## Calculated density of states near the Fermi level and surface energy of films that contain gold

This table gives calculated density of states near the Fermi level and surface energy for 20 films that contain gold. The method is PBEsol, and the calculations were done in GPAW 26.7.0.

| crystal | crystal structure | film | DOS within 0.2 eV of the Fermi level (states/eV per atom) | surface energy (J/m²) |
|---|---|---|---|---|
| Zr2Hf2CuAu(100) | C2/m | 16.9 Å | 1.1 | 2.513 |
| Ti2AuPt(110) | P4/mmm | 6.0 Å | 1.0 | 1.867 |
| Ti2CuAu(110) | P4mm | 4.5 Å | 1.2 | 1.821 |
| ScAuSi(11-20) | P-6m2 | 8.4 Å | 0.6 | 1.699 |
| AuPd2(001) | Cmcm | 4.0 Å | 1.3 | 1.694 |
| TiAu2(110) | I4/mmm | 12.1 Å | 0.7 | 1.404 |
| In2Ni3Au(100) | I4mm | 5.8 Å | 0.9 | 1.344 |
| VAu4(110) | I4/m | 4.5 Å | 0.9 | 1.314 |
| TiAg2Au(110) | P4/mmm | 7.1 Å | 0.9 | 1.229 |
| GaAu(001) | Pnma | 6.3 Å | 0.3 | 0.991 |
| Cu2AuSn(100) | Ama2 | 8.7 Å | 0.3 | 0.982 |
| Zn2AgAu(110) | Heusler | 4.4 Å | 0.5 | 0.978 |
| AuPd2Sn2(11-20) | P3m1 | 6.7 Å | 0.4 | 0.945 |
| CuAuSn2(11-20) | P-6m2 | 8.5 Å | 0.4 | 0.870 |
| AuSe(010) | C2/m | 7.5 Å | 0.3 | 0.845 |
| AgAu2Sn(11-20) | P-6m2 | 4.2 Å | 0.4 | 0.778 |
| RbIn2Au4(101) | I4/mcm | 6.0 Å | 0.4 | 0.661 |
| LiAuAsCl(010) | Pmmn | 14.3 Å | 0.2 | 0.459 |
| AuPdSn8(010) | C222 | 11.6 Å | 0.5 | 0.456 |
| AuGe2SbTe5(11-20) | P3m1 | 8.5 Å | 0.4 | 0.369 |

The surface energy ranges from 0.369 J/m² for AuGe2SbTe5(11-20) to 2.513 J/m² for Zr2Hf2CuAu(100). In most pairs of crystals, the one with the higher surface energy also has the higher density of states near the Fermi level.

Not every crystal fits. GaAu(001) has the higher surface energy (0.991 J/m², against 0.456 J/m² for AuPdSn8(010)) but the lower density of states near the Fermi level (0.3 states/eV per atom, against 0.5 states/eV per atom). Taken as a group, the 4 crystals that contain titanium have a mean surface energy of 1.580 J/m². The remaining crystals have a mean of 1.056 J/m². With 1.699 J/m² and 1.694 J/m², ScAuSi(11-20) and AuPd2(001) have almost equal surface energies. Their densities of states near the Fermi level, 0.6 states/eV per atom and 1.3 states/eV per atom, are clearly apart.